The table below lists the calculated distance to the site's neighbours and change in volume per atom of 14 point defects in crystals that contain platinum. All values were obtained with MACE-MPA-0 in MACE.

\begin{tabular}{lrrrr}
\hline
crystal & crystal structure & defect & mean distance to neighbours (Å) & change in volume (\%) \\
\hline
Al3Cu2PtIr2 & Cmm2 & Fe-doped, cell of 32 atoms & 2.680 & -0.251 \\
Ti2GaPt2Sb & I-42d & V-doped, cell of 24 atoms & 2.876 & -0.403 \\
Cu6PtIr3 & P-6m2 & 25\% Pb & 2.808 & 1.454 \\
Fe3Ni4Pd2Pt3 & Pmm2 & 25\% Mn & 2.706 & 1.678 \\
PtRu2 & Immm & Ni-doped, cell of 27 atoms & 2.729 & -0.574 \\
Al2Ni3Pt3 & Pmmm & 25\% Fe, +2.4\% biaxial strain in the (001) plane & 2.631 & 0.190 \\
PdPtSi2 & P2\_1/m & 12.5\% Ge & 2.662 & 1.387 \\
PdPtS2 & Pmm2 & Sb-doped, cell of 32 atoms & 2.630 & 2.321 \\
Ti2Pt2SiGe & R3m & Zr-doped, −0.8\% biaxial strain in the (0001) plane, cell of 24 atoms & 2.860 & 0.832 \\
LiGa2Pt & Heusler & Sn-doped, cell of 32 atoms & 2.772 & 1.987 \\
PdPt3Si4 & Pm & Co-doped, cell of 32 atoms & 2.590 & -1.179 \\
PtMo3 & Pm-3n & Au-doped, cell of 32 atoms & 2.822 & 0.252 \\
Fe6PdPt & P4/mmm & Ni-doped, cell of 32 atoms & 2.623 & -0.167 \\
NiPtIr2Si4 & Pm & Sb-doped, cell of 32 atoms & 2.677 & 2.139 \\
\hline
\end{tabular}

Among these crystals, Sb-doped PdPtS2 has the largest change in volume per atom, at 2.321 %, and Co-doped PdPt3Si4 the smallest, at −1.179 %. No consistent connection between distance to the site's neighbours and change in volume per atom can be read from these values. Similar distances to the site's neighbours of 2.680 Å and 2.677 Å conceal a clear difference in change in volume per atom between Fe-doped Al3Cu2PtIr2 and Sb-doped NiPtIr2Si4: −0.251 % compared with 2.139 %.